# Fermi velocity and density of states near the Fermi level of crystals with the antifluorite structure

Calculations with WC in FLEUR gave the Fermi velocity and density of states near the Fermi level listed here for 11 crystals with the antifluorite structure. The crystal structures were relaxed beforehand with PBEsol. The column of mean atomic mass is derived from the formula alone and involves no calculation.

\begin{tabular}{lrrr}
\hline
crystal & mean atomic mass (u) & mean Fermi velocity (×10⁵ m/s) & DOS within 0.2 eV of the Fermi level (states/eV per atom) \\
\hline
Al2Cu & 39.17 & 11.325 & 0.28 \\
V2Ni & 53.53 & 2.440 & 1.82 \\
Mg2Sb & 56.79 & 7.687 & 0.67 \\
Al2Pt & 83.01 & 9.925 & 0.39 \\
Al2Au & 83.64 & 10.885 & 0.30 \\
Ir2P & 138.47 & 9.903 & 0.30 \\
Ta2Ni & 140.20 & 3.185 & 1.21 \\
In2Pt & 141.57 & 11.312 & 0.38 \\
In2Au & 142.20 & 11.583 & 0.34 \\
In2Bi & 146.21 & 5.690 & 0.67 \\
Ir2Sb & 168.73 & 9.917 & 0.33 \\
\hline
\end{tabular}

The density of states near the Fermi level and the Fermi velocity tend to move in opposite directions: a higher density of states near the Fermi level usually goes with a lower Fermi velocity. In2Pt departs from this pattern relative to Ir2P. Its density of states near the Fermi level is higher, 0.38 states/eV per atom against 0.30 states/eV per atom, while its Fermi velocity is higher, 11.312 ×10⁵ m/s against 9.903 ×10⁵ m/s. At 1.82 states/eV per atom, the density of states near the Fermi level of V2Ni is the highest in the table. The lowest is that of Al2Cu, at 0.28 states/eV per atom.